Volume per atom and density of crystals that contain tellurium

For 12 crystals that contain tellurium, the volume per atom and density were calculated with LDA in Quantum ESPRESSO and are given in the table.

| crystal | volume per atom (Å³) | density (g/cm³) |
|---|---|---|
| Zr6FeTeS (P-6) | 18.626 | 7.557 |
| PdTeS (P3m1) | 19.388 | 7.596 |
| FeTe2 (Pnnm) | 20.197 | 8.525 |
| Al3GaTe4 (I-42m) | 25.413 | 5.399 |
| Zn3CdTe2Se2 (P3m1) | 25.622 | 5.846 |
| Pb2TeS (R-3m) | 28.388 | 8.395 |
| La2PTe (P4/mmm) | 29.114 | 6.223 |
| ZnCdTe2 (R3m) | 30.002 | 5.991 |
| Hg2TeSe (P3m1) | 30.783 | 8.196 |
| LaPbTe2 (P4/mmm) | 32.588 | 7.660 |
| InTe (P-6m2) | 33.406 | 6.025 |
| CdPbTeSe (P3m1) | 33.994 | 6.426 |

- The highest density in the table is found for FeTe2 (8.525 g/cm³), the lowest for Al3GaTe4 (5.399 g/cm³).
- No systematic connection between the volume per atom and the density can be made out from the values listed.
- Density is obtained as the mean atomic mass divided by the volume per atom. With the mass in u and the volume in Å³, the quotient is multiplied by 1.6605 to give g/cm³.
- The 3 crystals that contain cadmium have a mean density of 6.088 g/cm³, the others one of 7.286 g/cm³.

LDA usually gives slightly smaller volumes than are measured, which leads to densities that are slightly too high.